## Crystals of three elements and their mean nearest-neighbour distance, density and formation energy

Calculations with VASP at the PW91 level furnish the mean nearest-neighbour distance, density and formation energy of the 10 crystals of three elements collected in the following table. PW91 usually gives volumes slightly larger than measured, and hence densities slightly too low.

```
crystal           mean nearest-neighbour distance (Å)  density (g/cm³)  formation energy (eV/atom)
MgAl2O4 (spinel)                                 1.94            3.479                      -3.103
AlGaS3 (R3c)                                     2.40            3.541                      -0.784
BaTiO3 (Amm2)                                    2.07            5.814                      -3.209
BaTiO3 (P4mm)                                    2.09            5.835                      -3.208
TaNbO5 (Pm)                                      1.95            5.867                      -2.775
HfSiSe4 (P-4m2)                                  2.55            6.205                      -0.491
HfSnSe4 (P-4m2)                                  2.67            6.613                      -0.625
PbBi2Te4 (I-4m2)                                 3.15            7.233                      -0.169
BeNiCu2 (P4/mmm)                                 2.43            7.566                      -0.099
Cu3AuSn4 (P2/m)                                  2.67            8.720                      -0.072
```

In most cases, the crystal with the higher density of a given pair is also the one with the larger mean nearest-neighbour distance. Compare TaNbO5 with AlGaS3. With 5.867 g/cm³ against 3.541 g/cm³, TaNbO5 has a higher density, yet its mean nearest-neighbour distance of 1.95 Å is smaller than the 2.40 Å of AlGaS3. A similar departure is seen for BeNiCu2 relative to HfSnSe4: with a density of 7.566 g/cm³ against 6.613 g/cm³, BeNiCu2 has the higher value, and yet its mean nearest-neighbour distance is smaller, 2.43 Å compared with 2.67 Å for HfSnSe4. The mean nearest-neighbour distance is largest for PbBi2Te4, with 3.15 Å, and smallest for MgAl2O4, with 1.94 Å.